We computed the minimum optical phonon frequency and mean nearest-neighbour distance of 13 crystals that contain barium at the MACE-MPA-0 level in MACE 0.3.16, and the table gathers the values. The mean atomic mass is not produced by the calculations but is fixed by the formula.

| crystal | structure | min. optical phonon at Γ (cm⁻¹) | mean nearest-neighbour distance (Å) | mean atomic mass (u) |
|---|---|---|---|---|
| BaPbO2 | P4/mmm | -260.59 | 2.6897 | 94.13 |
| BaSrZr2O6 | R3m | -134.49 | 2.2403 | 50.34 |
| BaCaHg2O4 | P4/mmm | -102.40 | 2.3690 | 80.32 |
| Ba2AlOsSe6 | Fm-3m | -95.66 | 2.7359 | 96.57 |
| BaZrAu2Se4 | Imm2 | -70.98 | 2.6642 | 117.30 |
| Ba2Al3InO8 | P3 | -65.60 | 1.9445 | 42.74 |
| Ba6GaN5 | P6_3/mcm | 25.84 | 2.4991 | 80.31 |
| BaTiSe3 | Amm2 | 33.67 | 2.6202 | 84.42 |
| BaGa2O4 | Cc | 33.77 | 1.9834 | 48.68 |
| Ba2SrNb3O9 | P-3m1 | 45.68 | 2.2300 | 52.33 |
| BaTiNi2Sb2 | R3m | 69.21 | 2.5996 | 91.02 |
| BaSrRu2O6 | P4/mmm | 71.68 | 2.1641 | 52.31 |
| BaTiO3 | R3m | 161.49 | 2.0579 | 46.64 |

The mean nearest-neighbour distance is largest for Ba2AlOsSe6 (2.7359 Å) and smallest for Ba2Al3InO8 (1.9445 Å). Broadly, where the mean atomic mass is higher, the mean nearest-neighbour distance is larger too. One departure concerns BaCaHg2O4 and Ba6GaN5. With 80.32 u, BaCaHg2O4 has a higher mean atomic mass than Ba6GaN5 with 80.31 u, but its mean nearest-neighbour distance is smaller: 2.3690 Å compared with 2.4991 Å. A negative number among the phonon frequencies in the table marks an imaginary frequency, and thus a structure that is not stable in this form.